## Calculated transverse speed of sound, mean nearest-neighbour distance and shear modulus of crystals that contain niobium

Using LDA as implemented in the unnamed code, the transverse speed of sound, mean nearest-neighbour distance and shear modulus were computed for 9 crystals that contain niobium. The table summarizes these values.

| crystal | transverse speed of sound (km/s) | mean nearest-neighbour distance (Å) | shear modulus (GPa) |
|---|---|---|---|
| LaScTaNbO8 (C2) | 2.93 | 1.951 | 58.9 |
| Na2Li2TaNb3O12 (R3) | 3.62 | 1.951 | 70.8 |
| KNaTaNbO6 (R3) | 3.48 | 2.058 | 72.0 |
| ZrNb3O8 (Cmmm) | 3.55 | 2.017 | 74.1 |
| Na2Li2Ta3NbO12 (R3) | 3.46 | 1.963 | 80.9 |
| NbPt3 (Cu3Au type) | 2.25 | 2.777 | 94.4 |
| BaSrNb2O6 (Fm-3m) | 3.85 | 2.173 | 96.3 |
| Nb2PtIrMo4 (Pm) | 2.82 | 2.537 | 102.3 |
| Nb2MoN3 (Cmcm) | 4.78 | 2.158 | 203.2 |

Sorting the crystals by transverse speed of sound reveals no consistent pattern in their mean nearest-neighbour distance. The highest transverse speed of sound in the table belongs to Nb2MoN3 (4.78 km/s), while NbPt3 has the lowest (2.25 km/s).

It should be kept in mind that such calculations do not establish whether each of these crystals can be synthesized. Some are known only as theoretical structures.